### Poisson's ratio and linear thermal expansion coefficient at 300 K of crystals that contain antimony

Calculations with PBEsol in VASP gave the Poisson's ratio and linear thermal expansion coefficient at 300 K listed here for 16 crystals that contain antimony. The column of mean atomic mass is derived from the formula alone and involves no calculation.

| crystal | structure | mean atomic mass (u) | Poisson's ratio | linear thermal expansion at 300 K (×10⁻⁶/K) |
|---|---|---|---|---|
| Al3Sb2P | I-4m2 | 59.24 | 0.28 | 3.70 |
| In4SbN3 | P-43m | 77.88 | 0.38 | 5.33 |
| B3SbAs2 | Imm2 | 50.67 | 0.16 | 4.19 |
| MgAuSb | half-Heusler | 114.35 | 0.34 | 14.09 |
| Al3SbP2 | P3m1 | 44.11 | 0.28 | 2.94 |
| In2SbAs | P-4m2 | 106.58 | 0.30 | 5.31 |
| AuSb2 | Pa-3 | 146.83 | 0.35 | 9.46 |
| Mg2NiAgSb2 | P-4m2 | 76.45 | 0.29 | 14.41 |
| TiCoSb | half-Heusler | 76.19 | 0.28 | 7.69 |
| Al4Sb3As | P-43m | 68.52 | 0.27 | 3.95 |
| Nb4Fe4Sb3As | P-43m | 86.27 | 0.29 | 6.59 |
| YSc3Pt4Sb4 | P-43m | 124.26 | 0.29 | 8.88 |
| Lu3YNi4Sb4 | P-43m | 111.30 | 0.24 | 10.34 |
| AgSbTe2 | R-3m | 121.21 | 0.34 | 19.30 |
| Nb4Fe4SbAs3 | P-43m | 78.46 | 0.29 | 6.51 |
| AlB2SbP2 | P3m1 | 38.72 | 0.22 | 3.81 |

Across the table, the linear thermal expansion coefficient at 300 K tends to be larger in crystals whose mean atomic mass is higher. In2SbAs and Mg2NiAgSb2 go against this tendency. The mean atomic mass of In2SbAs is higher (106.58 u against 76.45 u), yet its linear thermal expansion coefficient at 300 K is smaller: 5.31 ×10⁻⁶/K against 14.41 ×10⁻⁶/K. Another case runs against the trend: In4SbN3 has a higher mean atomic mass than TiCoSb (77.88 u and 76.19 u), but the linear thermal expansion coefficient at 300 K of In4SbN3 is smaller, with 5.33 ×10⁻⁶/K against 7.69 ×10⁻⁶/K. The mean atomic mass hardly differs between In4SbN3 (77.88 u) and Mg2NiAgSb2 (76.45 u), while the linear thermal expansion coefficient at 300 K does: 5.33 ×10⁻⁶/K against 14.41 ×10⁻⁶/K.